For 6 crystals of two elements, band gap and shortest interatomic distance were calculated with r2SCAN+rVV10 using the unnamed code. The results are given below.

| crystal | structure | band gap (eV) | shortest distance (Å) |
|---|---|---|---|
| Ta2N | P-3m1 | 0.00 | 2.171 |
| PbO | Pbcm | 2.51 | 2.226 |
| MoS2 | 3R-MoS2 type | 1.02 | 2.403 |
| TiSe2 | CdI2 type | 0.00 | 2.549 |
| GeSe | GeS type | 1.03 | 2.557 |
| Tl2S | P-3m1 | 0.00 | 2.914 |

TiSe2 and GeSe have nearly the same shortest interatomic distance (2.549 Å and 2.557 Å) but clearly different band gaps (0.00 eV and 1.03 eV). Sorting the entries by shortest interatomic distance does not produce any recognizable order in band gap.